**Results for films with (110) faces, band gap and electron affinity**

The table below gives the band gap and electron affinity of 10 films with (110) faces, all calculated with LAK in VASP. These values rest on structures relaxed with PBEsol.

| crystal | crystal structure | film | band gap (eV) | electron affinity (eV) |
|---|---|---|---|---|
| Li3ICl2(110) | I4/mmm | 13.7 Å | 5.41 | 1.1 |
| NaCl(110) | rock salt | 4.0 Å | 5.25 | 1.7 |
| BN(110) | – | 8 Å, B at the surface | 3.32 | 3.5 |
| KH(110) | rock salt | 7.9 Å | 3.00 | 0.7 |
| SiGe(110) | zinc blende | 3.9 Å, H-capped | 2.71 | 2.5 |
| Pb3SeS2(110) | I4/mmm | 11.9 Å | 1.66 | 2.8 |
| In2O3(110) | C2/m | 9.5 Å | 1.50 | 4.8 |
| CaTe(110) | rock salt | 6.7 Å | 1.19 | 2.9 |
| BP(110) | zinc blende | 9.6 Å | 0.96 | 4.9 |
| ScInN2(110) | P4/mmm | 11.4 Å | 0.69 | 3.2 |

On the whole, the electron affinity is smaller where the band gap is larger. Compare BN(110) with Pb3SeS2(110): band gap 3.32 eV against 1.66 eV, electron affinity 3.5 eV against 2.8 eV. The band gap of BN(110) is larger, and still its electron affinity is larger.

The same kind of exception occurs for NaCl(110) and KH(110). Although NaCl(110) has the larger band gap of the two (5.25 eV against 3.00 eV), its electron affinity is larger: 1.7 eV against 0.7 eV. Of the crystals in the table, Li3ICl2(110) has the largest band gap, 5.41 eV, and ScInN2(110) the smallest band gap, 0.69 eV.